The distance to the site's neighbours and change in volume per atom of point defects in crystals that contain gallium

We calculated the distance to the site's neighbours and change in volume per atom of 12 point defects in crystals that contain gallium using SevenNet-0 as implemented in SevenNet. The table below collects the values.

| crystal | crystal structure | defect | mean distance to neighbours (Å) | change in volume (%) |
|---|---|---|---|---|
| Ga2InAs3 | Pmm2 | 8.33% C | 2.08 | −4.398 |
| Ga3InO6 | R3 | 8.33% Zn | 2.12 | 0.903 |
| Al4Ga4As5P3 | Pm | Sn-doped, cell of 32 atoms | 2.59 | 1.220 |
| GaAu | Pnma | 12.5% Si | 2.73 | −0.216 |
| GaW3 | Pm-3n | Zn-doped, cell of 32 atoms | 2.79 | −0.114 |
| Al4GaAs5 | Cm | Cd-doped, cell of 50 atoms | 2.63 | 0.990 |
| Al5GaN6 | P3m1 | 5% Si | 1.81 | −0.256 |
| AlGa2As3 | P6_3mc | In-doped, cell of 36 atoms | 2.63 | 1.217 |
| GaSb | zinc blende | Sc-doped, cell of 32 atoms | 2.84 | 1.206 |
| ScAlGa2O6 | R3 | Sn-doped, cell of 40 atoms | 2.09 | 2.967 |
| AlGaCu2O4 | P-3m1 | Sn-doped, cell of 32 atoms | 2.08 | 2.838 |
| InGaZnO4 | R3m | N-doped, cell of 28 atoms | 2.14 | 0.405 |

In this table, the distance to the site's neighbours and the change in volume per atom showed no clear relation to each other. Among the 4 crystals that contain oxygen, the distance to the site's neighbours averaged 2.11 Å, against 2.51 Å among the rest. Ga2InAs3 with 8.33% C and Ga3InO6 with 8.33% Zn matched closely in distance to the site's neighbours, with 2.08 Å and 2.12 Å, while their changes in volume per atom of −4.398 % and 0.903 % were clearly apart. No crystal in the table exceeded the distance to the site's neighbours of Sc-doped GaSb, which came to 2.84 Å, and none fell below the 1.81 Å of Al5GaN6 with 5% Si.